## Results for point defects in crystals that contain magnesium: distance to the site's neighbours and change in volume per atom

Listed below are the distance to the site's neighbours and change in volume per atom of 9 point defects in crystals that contain magnesium. The numbers come from calculations with PET-MAD-S 1.6 as the method and UPET 0.3.1 as the code.

| crystal | crystal structure | defect | mean distance to neighbours (Å) | change in volume (%) |
|---|---|---|---|---|
| MgAg | R-3m | 25% Zn | 2.932 | -5.347 |
| SrMg2 | P6_3/mmc | 8.33% Zr | 3.671 | -3.973 |
| Mg14SiSb | P-6m2 | 7.14% Li | 3.148 | -1.123 |
| MgZn4CdO6 | P3m1 | Al-doped, cell of 36 atoms | 1.803 | -1.074 |
| MgSnAs2 | I-42d | 12.5% Ga | 2.524 | -0.614 |
| Mg2Ag | I4/mmm | Cd-doped, cell of 27 atoms | 3.142 | -0.354 |
| Mg2ZnO3 | P-3m1 | 12.5% Al | 1.974 | -0.213 |
| Mg5Zn | P2/m | Ag-doped, cell of 24 atoms | 3.050 | 0.134 |
| Mg3Bi2 | P-3m1 | Sb-doped, cell of 30 atoms | 3.234 | 1.280 |

The distance to the site's neighbours spans from 1.803 Å for Al-doped MgZn4CdO6 to 3.671 Å for SrMg2 with 8.33% Zr. The change in volume per atom and the distance to the site's neighbours show no clear relation in this table. Splitting the table into the 3 crystals that contain zinc and the rest gives mean distance to the site's neighbours values of 2.276 Å and 3.108 Å.